Calculated values of effective electron mass and minimum direct gap across crystals that contain sodium

Below we give the effective electron mass and minimum direct gap for 8 crystals that contain sodium, as calculated with mBJ in VASP. Before computing these values, we optimize the structures with PBEsol. We obtain the mean atomic mass from the chemical formula, not from the calculations.

| crystal | structure | electron mass (mₑ) | minimum direct gap (eV) | mean atomic mass (u) |
|---|---|---|---|---|
| NaSbTeSe | P3m1 | 0.2 | 0.6 | 87.83 |
| NaSn2BiO6 | Cmm2 | 0.4 | 3.9 | 56.54 |
| Na6S5O | P31m | 0.4 | 2.3 | 26.19 |
| NaGaH4 | P4_2/nmc | 0.6 | 6.1 | 16.12 |
| RbNaH2O2 | Pm | 0.7 | 6.6 | 23.75 |
| NaF | rock salt | 0.7 | 11.1 | 20.99 |
| NaTlH2O2 | Pm | 0.7 | 3.3 | 43.56 |
| NaLi4F5 | I4/mmm | 0.8 | 11.5 | 14.57 |

The effective electron mass and the minimum direct gap follow a common trend: where the effective electron mass is larger, the minimum direct gap is usually larger too. The trend does not hold for NaTlH2O2 and NaGaH4. Although the effective electron mass of NaTlH2O2 is larger (0.7 mₑ against 0.6 mₑ), its minimum direct gap is smaller (3.3 eV against 6.1 eV). The largest minimum direct gap belongs to NaLi4F5 (11.5 eV) and the smallest minimum direct gap to NaSbTeSe (0.6 eV).